Computed band gap on the k-point mesh and maximum atomic spin moment of selected crystals of space group P2_1/c

This table collects calculated band gap on the k-point mesh and maximum atomic spin moment for 16 crystals of space group P2_1/c. The calculations were carried out in VASP 6.6.1 with PBE+U. Gaps under 0.1 eV are given as zero.

| crystal | gap on the k-point mesh (eV) | max. spin moment of an atom (μB) |
|---|---|---|
| MgV2Ni2O8 | 3.1 | 1.8 |
| K4Fe2O5 | 2.9 | 4.1 |
| VCr2P2O8 | 2.5 | 3.8 |
| Lu2MnNiO6 | 2.0 | 3.1 |
| VCuPO4 | 1.8 | 2.7 |
| V2CoP2O10 | 1.6 | 2.7 |
| Mn2NiTeO6 | 1.5 | 4.6 |
| Gd2Te2O | 1.5 | 6.9 |
| Cs2K2Co2O5 | 1.5 | 2.8 |
| K4Na2Mn2O7 | 1.4 | 2.9 |
| Li3CoAs2O8 | 1.1 | 2.0 |
| Rb2Co2Ag4O5 | 0.8 | 2.5 |
| Mn2CuAs2O8 | 0.8 | 4.6 |
| V2Ni2AgO8 | 0.2 | 1.8 |
| La2NiRuO6 | 0.0 | 1.8 |
| Mg2MnRuO6 | 0.0 | 3.8 |

I could not find a clear connection between the maximum atomic spin moment and the band gap on the k-point mesh in these results.